For 12 films with (110) faces, ionisation energy, band gap and electron affinity were computed at the PBE0@PBE level with GPAW 26.7.0, as listed below. Geometry relaxation was done separately, with PBEsol.

```
crystal	crystal structure	film	ionisation energy (eV)	band gap (eV)	electron affinity (eV)
SiGeO4(110)	I4_1md	6.5 Å	10.2	5.628	4.62
HfSiO4(110)	I4_1/amd	9.3 Å	9.6	7.060	2.51
GaN(110)	zinc blende	8.0 Å	7.0	3.458	3.55
ZnSe(110)	zinc blende	10.0 Å	6.7	3.530	3.21
MgSiN2(110)	I-42d	8.1 Å	6.6	4.564	2.05
CdSe(110)	zinc blende	10.8 Å	6.6	2.750	3.84
AlP(110)	zinc blende	9.7 Å	6.6	2.297	4.25
ZnSe2(110)	Pa-3	4.4 Å	6.3	2.709	3.56
CdTe(110)	zinc blende	20.6 Å	6.0	2.460	3.57
InP(110)	zinc blende	18.7 Å	5.9	2.232	3.67
BAs(110)	zinc blende	10.1 Å	5.8	1.790	4.06
InAs(110)	–	11 Å, As at the surface	5.5	1.765	3.78
```

The ionisation energy is highest for SiGeO4(110) at 10.2 eV and lowest for InAs(110) at 5.5 eV. Where the ionisation energy is higher, the band gap is usually larger too.

The trend breaks for GaN(110) and MgSiN2(110). Although the ionisation energy of GaN(110) is higher, at 7.0 eV against 6.6 eV, its band gap of 3.458 eV is smaller than the 4.564 eV of MgSiN2(110). For the remaining entries the mean ionisation energy is 6.3 eV, against 8.8 eV for the 3 that contain silicon.